## Poisson's ratio, formation energy and Debye temperature across crystals of three elements

For 17 crystals of three elements we calculated the Poisson's ratio, formation energy and Debye temperature with PET-OMat-S in UPET, and the table collects those values. Keep in mind that the mean atomic mass comes from the formula, not from the calculations.

| crystal | structure | mean atomic mass (u) | Poisson's ratio | formation energy (eV/atom) | elastic Debye temperature (K) |
|---|---|---|---|---|---|
| Fe2TeC | Pmc2_1 | 62.83 | 0.275 | 0.44 | 366.3 |
| LaCeCu4 | F-43m | 88.87 | 0.393 | −0.06 | 186.0 |
| MnFe2Ge | Heusler | 59.81 | 0.314 | −0.14 | 504.4 |
| Fe2Ni3Pt3 | P4mm | 109.13 | 0.231 | −0.15 | 356.9 |
| CoNiB | Aem2 | 42.81 | 0.320 | −0.25 | 584.4 |
| TiTa2Co9 | P4/mmm | 78.35 | 0.282 | −0.25 | 461.7 |
| La3InC | Pm-3m | 108.71 | 0.229 | −0.36 | 254.8 |
| Zn4HgTe5 | I-4 | 110.01 | 0.296 | −0.41 | 191.2 |
| Zr2ZnPd | P4/mmm | 88.56 | 0.395 | −0.43 | 230.7 |
| Pd4Si3Ge | Pm | 72.82 | 0.341 | −0.50 | 334.3 |
| TaVC | P3m1 | 81.30 | 0.315 | −0.52 | 422.0 |
| SrPdPt | Imma | 129.71 | 0.320 | −0.76 | 234.6 |
| VWN2 | P6_3/mmc | 65.70 | 0.218 | −0.76 | 727.5 |
| V3CN2 | Immm | 32.14 | 0.291 | −0.86 | 782.1 |
| Al2RhRu | P4/mmm | 64.49 | 0.261 | −0.90 | 519.3 |
| Ti2CrN3 | Immm | 31.63 | 0.268 | −1.32 | 762.3 |
| Sc2AlN3 | Imm2 | 26.49 | 0.327 | −1.52 | 592.4 |

Now compare Debye temperature with mean atomic mass: crystals with a higher Debye temperature mostly have a lower mean atomic mass. If you compare Fe2Ni3Pt3 with Zr2ZnPd, it goes against the trend. Fe2Ni3Pt3 has the higher Debye temperature (356.9 K against 230.7 K), and still its mean atomic mass (109.13 u) is higher than that of Zr2ZnPd (88.56 u).